Calculated values of electron affinity, ionisation energy and band gap are reported here for 7 films with (001) faces. They were obtained with VASP at the SCAN level.

| crystal | crystal structure | film | electron affinity (eV) | ionisation energy (eV) | band gap (eV) |
|---|---|---|---|---|---|
| SnSe(001) | rock salt | 12.0 Å | 3.55 | 4.223 | 0.68 |
| Sn2PbSe3(001) | – | 9 Å, Sn at the surface | 3.96 | 4.323 | 0.37 |
| PbSe(001) | – | 9 Å, Pb at the surface | 3.65 | 4.529 | 0.88 |
| Mg2PbSe3(001) | – | 9 Å, Mg at the surface | 4.37 | 5.192 | 0.82 |
| Ge2PbSe3(001) | – | 9 Å, Ge at the surface | 4.64 | 5.362 | 0.72 |
| MgO(001) | rock salt | 4.3 Å | 1.53 | 5.507 | 3.97 |
| MgS(001) | rock salt | 15.5 Å | 2.31 | 5.771 | 3.46 |

- The values of band gap span the interval between 0.37 eV, for Sn2PbSe3(001), and 3.97 eV, for MgO(001).
- On the whole, the ionisation energy tends to be higher where the band gap is larger.
- PbSe(001) and Ge2PbSe3(001) provide a counterexample. The band gap of PbSe(001) is larger (0.88 eV against 0.72 eV), but the ionisation energy of PbSe(001) is lower (4.529 eV against 5.362 eV).